## Table of density, lattice parameter a and formation energy for crystals of space group I422 that contain gold

7 crystals of space group I422 that contain gold listed. Their density, lattice parameter a and formation energy were calculated with PBEsol, run in VASP.

```
crystal    density (g/cm³)   a (Å)  formation energy (eV/atom)
NaAuB2Te4              7.0  7.6917                       0.170
Cd4AuRh               10.5  6.5023                      -0.121
Na4MgAu                3.1  7.8274                      -0.085
NaAgAu2F8              6.6  5.6774                      -1.399
AuRhBi4               13.0  7.0669                      -0.045
AuRhPb4               13.4  6.9662                      -0.054
Al4CuAu                6.4  6.1429                      -0.213
```

For lattice parameter a, Na4MgAu is at the top with 7.8274 Å and NaAgAu2F8 at the bottom with 5.6774 Å. Where the lattice parameter a is larger, the formation energy is mostly higher as well. Na4MgAu is an exception with respect to AuRhBi4. Its lattice parameter a is larger (7.8274 Å against 7.0669 Å), but its formation energy is lower (-0.085 eV/atom against -0.045 eV/atom).